## Computed values of densities of states near the Fermi level for crystals that contain zirconium

The following table contains densities of states near the Fermi level for 10 crystals that contain zirconium. The values were calculated with FLEUR at the LDA level. The crystal structures were relaxed beforehand with PBEsol. Unlike the other values, the mean atomic mass follows from the chemical formula. Whether each of these crystals can actually be made is not shown by such calculations, and some are known only on paper.

```
crystal,structure,mean atomic mass (u),DOS within 0.2 eV of the Fermi level (states/eV per atom)
ZrNbO4,R-3m,41.4,0.910
Zr2TaWSi4,Pmmm,82.4,0.573
ZrCu5,F-43m,68.2,0.561
ZrTi2NbN4,P2/m,42.0,0.414
ZrHfSe4,R-3m,97.6,0.358
ZrTiSi2Ge2,C2,56.8,0.354
ZrHfTiN3,P3m1,59.9,0.340
Zr4CN3,Pmmm,52.4,0.314
Zr3HfN4,P-6m2,63.5,0.294
ZrHf4CN4,R3m,87.3,0.292
```

No systematic connection is found between the density of states near the Fermi level and the mean atomic mass of the crystals listed. Among the crystals listed, ZrNbO4 has the highest density of states near the Fermi level, at 0.910 states/eV per atom, and ZrHf4CN4 the lowest, at 0.292 states/eV per atom. The 5 crystals that contain nitrogen have a mean density of states near the Fermi level of 0.331 states/eV per atom, the others one of 0.551 states/eV per atom.